Computed bulk modulus, Young's modulus and lattice parameter a for crystals with the zinc-blende structure

Listed below are 6 crystals with the zinc-blende structure with their bulk modulus, Young's modulus and lattice parameter a, each worked out in CP2K 2026.2 with PBE+D4.

| crystal | bulk modulus (GPa) | Young's modulus (GPa) | a (Å) |
|---|---|---|---|
| InN | 127.72 | 135 | 5.032 |
| CuSe | 78.15 | 27 | 5.457 |
| CdS | 57.61 | 44 | 5.865 |
| InP | 65.47 | 80 | 5.906 |
| GaSb | 45.34 | 57 | 6.136 |
| CdTe | 39.61 | 34 | 6.551 |

No crystal here goes above the bulk modulus of InN, which is 127.72 GPa, or below that of CdTe, which is 39.61 GPa. A higher bulk modulus mostly goes with a smaller lattice parameter a in this table, although the trend is not strict. Not every crystal fits, though. InP has a higher bulk modulus than CdS (65.47 GPa against 57.61 GPa), yet a larger lattice parameter a (5.906 Å against 5.865 Å).